Here we look at 7 sulfur-doped crystals that contain tellurium. The table shows their substitution energy and gap between filled and empty levels. We calculated these values with LDA, using CP2K.

| crystal | crystal structure | defect | substitution energy (eV) | gap between filled and empty levels (eV) |
|---|---|---|---|---|
| Sb4Te5Se | R3m | S-doped, cell of 40 atoms | −0.01 | 0.09 |
| Sb2Te2Se | R-3m | S-doped, cell of 65 atoms | −0.11 | 0.19 |
| Cd3TeSe2 | P3m1 | S-doped, cell of 54 atoms | −0.18 | 0.00 |
| Ge2SnTe2Se | P3m1 | S-doped, cell of 24 atoms | −0.10 | 0.24 |
| GeBi2Te4 | R-3m | S-doped, cell of 28 atoms | −0.12 | 0.42 |
| As2Te3 | C2/m | S-doped, cell of 30 atoms | 0.70 | 0.00 |
| Sc2Ge3Te3Se3 | C2/m | S-doped, cell of 33 atoms | −0.23 | 0.00 |

Next, compare the gap between filled and empty levels with the substitution energy. In this table, the two show no clear relation. Which crystal has the highest substitution energy? The answer is S-doped As2Te3, with 0.70 eV. The lowest substitution energy is found for S-doped Sc2Ge3Te3Se3, with −0.23 eV. The defect energies are for atoms exchanged with the pure elements. All of the defects are neutral.